# Calculated work function and density of states near the Fermi level for films that contain germanium

PBEsol calculations in SIESTA supply the work function and density of states near the Fermi level for the 9 films that contain germanium of this table. The crystal structures were relaxed with r2SCAN beforehand.

\begin{tabular}{lrrrr}
\hline
crystal & crystal structure & film & work function (eV) & DOS within 0.2 eV of the Fermi level (states/eV per atom) \\
\hline
Cu2GeS3(010) & Imm2 & 11.0 Å & 4.75 & 0.069 \\
LaCuAuGe2(100) & I-4m2 & 10.7 Å & 3.80 & 0.400 \\
YGe3(001) & Cmcm & 3.9 Å & 4.24 & 0.404 \\
BaPtGe(001) & P2\_13 & 13.5 Å & 2.54 & 0.417 \\
HfTiSi3Ge(100) & C2 & 8.6 Å & 4.00 & 0.478 \\
HfGe2(001) & Cmcm & 5.6 Å & 4.18 & 0.514 \\
W2MoSi5Ge(010) & Cm & 4.6 Å & 4.60 & 0.588 \\
NbWSi2Ge2(100) & C2/m & 4.1 Å & 4.42 & 0.824 \\
TiNiGe2(100) & Pmn2\_1 & 5.8 Å & 4.40 & 0.825 \\
\hline
\end{tabular}

The work function does not follow the density of states near the Fermi level in any clear way here. TiNiGe2(100) has the highest density of states near the Fermi level in the table (0.825 states/eV per atom). The lowest belongs to Cu2GeS3(010) (0.069 states/eV per atom).